# Density of states near the Fermi level, mean nearest-neighbour distance and Fermi velocity computed for crystals of the CsCl type

Below are the density of states near the Fermi level, mean nearest-neighbour distance and Fermi velocity of 11 crystals of the CsCl type. The calculations used SCAN as implemented in VASP. No calculation is needed for the mean atomic mass, since the formula determines it.

```
crystal	DOS within 0.2 eV of the Fermi level (states/eV per atom)	mean atomic mass (u)	mean nearest-neighbour distance (Å)	mean Fermi velocity (×10⁵ m/s)
GaIn	0.4	92	3.070	15.02
InPb	0.5	161	3.335	13.40
ScAu	0.6	121	2.910	6.84
YCu	0.5	76	2.984	6.40
BaCd	0.7	125	3.645	6.34
YAg	0.6	98	3.124	6.28
NiSn	0.5	89	2.728	6.18
LaAg	0.7	123	3.285	5.92
ScAg	0.7	76	2.939	5.79
GaRu	0.8	85	2.583	5.24
LiZr	1.0	49	2.909	3.37
```

Compared pair by pair, the crystal whose mean atomic mass is higher usually has the larger mean nearest-neighbour distance too. The tendency does not hold for NiSn and YCu. Although NiSn has a higher mean atomic mass (89 u against 76 u), its mean nearest-neighbour distance of 2.728 Å is smaller than the 2.984 Å of YCu. In the series ScAg 2.939 Å, YAg 3.124 Å, LaAg 3.285 Å, one element moves down its group and the mean nearest-neighbour distance rises at each step. Of all entries, BaCd has the largest mean nearest-neighbour distance (3.645 Å) and GaRu the smallest mean nearest-neighbour distance (2.583 Å).